Below are 11 crystals that contain lithium with their mean nearest-neighbour distance, band gap and density. All values are calculated, with LDA in SIESTA 5.4.2.

| crystal | mean nearest-neighbour distance (Å) | band gap (eV) | density (g/cm³) |
|---|---|---|---|
| LiIr (WC type) | 2.62 | 0.0 | 12.978 |
| Li2InAu (F-43m) | 2.76 | 0.0 | 8.369 |
| LiGePb (P6_3/mmc) | 2.93 | 0.0 | 7.317 |
| LiCu2Ge (Heusler) | 2.49 | 0.0 | 7.195 |
| Li2Ag4S3 (P-3m1) | 2.53 | 0.0 | 6.084 |
| Li2BiSbS4 (Pmma) | 2.66 | 0.0 | 4.843 |
| LiAlTe2 (I-42d) | 2.63 | 2.2 | 4.184 |
| NaLi5Sb2 (P3m1) | 2.72 | 0.5 | 3.123 |
| Li5ScTeN2 (P4/mmm) | 2.11 | 0.0 | 2.887 |
| LiGeBS4 (I-4) | 2.04 | 2.3 | 2.829 |
| Li2S (P6_3/mmc) | 2.29 | 2.7 | 1.689 |

In this table the highest density belongs to LiIr, with 12.978 g/cm³, and the lowest density to Li2S, with 1.689 g/cm³. Crystals with a higher density mostly have a smaller band gap. I note LiAlTe2 and Li5ScTeN2 as one departure from the rule. The density of LiAlTe2 (4.184 g/cm³) is higher than that of Li5ScTeN2 (2.887 g/cm³), and still its band gap, 2.2 eV, is larger than 0.0 eV.

With LDA, calculated band gaps usually come out smaller than measured values.